### Minimum direct gap, mean nearest-neighbour distance and formation energy of crystals of three elements

This table gives calculated values of the minimum direct gap, mean nearest-neighbour distance and formation energy for 14 crystals of three elements. The calculations used PBEsol as implemented in SIESTA 5.4.2.

```
crystal          minimum direct gap (eV)  mean nearest-neighbour distance (Å)  formation energy (eV/atom)
Zr3TiO8 (C222)                      2.90                                 2.01                      -3.458
Y2Si2O7 (C2/m)                      4.83                                 1.75                      -3.328
TaVO5 (P2/m)                        1.01                                 1.82                      -2.617
TiSnO4 (Pmn2_1)                     1.60                                 1.99                      -2.410
MgZnO2 (R-3m)                       2.92                                 2.12                      -2.207
MgMnO3 (I4/mcm)                     0.38                                 1.92                      -2.195
YBiO4 (C2/c)                        0.50                                 2.13                      -2.094
Sc2AlN3 (Immm)                      1.52                                 2.13                      -2.024
GaB2N3 (Imm2)                       3.09                                 1.63                      -1.123
CdPbS2 (R-3m)                       1.09                                 2.78                      -0.691
SrSiAs2 (I-42d)                     0.90                                 2.55                      -0.669
K4ZnP2 (R-3m)                       1.10                                 2.82                      -0.406
Ga5As3P2 (R3m)                      0.85                                 2.41                      -0.345
LiBeSb (P6_3mc)                     1.00                                 2.54                      -0.242
```

Of the crystals in the table, K4ZnP2 has the largest mean nearest-neighbour distance at 2.82 Å, and GaB2N3 has the smallest, at 1.63 Å. There is a tendency for a higher formation energy to go with a larger mean nearest-neighbour distance. The trend does not hold everywhere. Compared with Zr3TiO8, GaB2N3 has a higher formation energy (-1.123 eV/atom against -3.458 eV/atom), but its mean nearest-neighbour distance is smaller (1.63 Å against 2.01 Å).